### Computed change in volume per atom and distance to the site's neighbours of point defects in crystals that contain vanadium

Listed below are 19 point defects in crystals that contain vanadium together with their change in volume per atom and distance to the site's neighbours. The values come from MACE-MPA-0 calculations performed in MACE 0.3.16.

| crystal | crystal structure | defect | change in volume (%) | mean distance to neighbours (Å) |
|---|---|---|---|---|
| VNiSi | half-Heusler | 25% Fe | -1.1 | 2.3330 |
| KSrVO4 | Pnma | Y-doped, cell of 28 atoms | 0.1 | 2.5148 |
| V2H | I4_1/amd | 12.5% N | 0.9 | 1.9147 |
| VW2N3 | Amm2 | 10% Sn | 1.6 | 2.2229 |
| VC | rock salt | P-doped, cell of 32 atoms | 2.7 | 2.2485 |
| VRu | CsCl type | 12.5% Mn | 0.6 | 2.6355 |
| V15Ru | Pm-3m | Cr-doped, cell of 32 atoms | -0.5 | 2.5583 |
| VWC2 | Pmm2 | 12.5% B | 0.8 | 2.1736 |
| V3Si | P4_2/mmc | 16.7% Ta, +1.5% biaxial strain in the (001) plane | 4.5 | 2.7774 |
| Ti3VSi4 | Pmmm | 16.7% Mn | -1.9 | 2.7051 |
| Mg2VO4 | spinel | 6.25% Cl | 4.6 | 2.3261 |
| TaVC2 | R-3m | Mo-doped, cell of 28 atoms | -0.1 | 2.1961 |
| LaVO4 | I4_1/amd | 25% W | 1.9 | 1.8244 |
| V5Mo | P-3m1 | W-doped, cell of 36 atoms | 0.8 | 2.6299 |
| VGaC2 | R3m | Ti-doped, cell of 28 atoms | 1.0 | 2.0519 |
| VSi2 | P6_422 | Zn-doped, cell of 27 atoms | 0.8 | 2.6030 |
| Ta3Nb2VC3 | P3m1 | Hf-doped, cell of 36 atoms | 0.6 | 2.2365 |
| TaVN2 | Cm | 16.7% C | 1.1 | 2.0881 |
| VMoN2 | P6_3/mmc | Co-doped, cell of 32 atoms | -0.7 | 2.0774 |

The distances to the site's neighbours and changes in volume per atom listed here do not follow each other in any evident way. The largest change in volume per atom in the table belongs to Mg2VO4 with 6.25% Cl (4.6 %), and the smallest to Ti3VSi4 with 16.7% Mn (-1.9 %). The 3 crystals that contain oxygen have a mean change in volume per atom of 2.2 %, compared with 0.7 % for the others.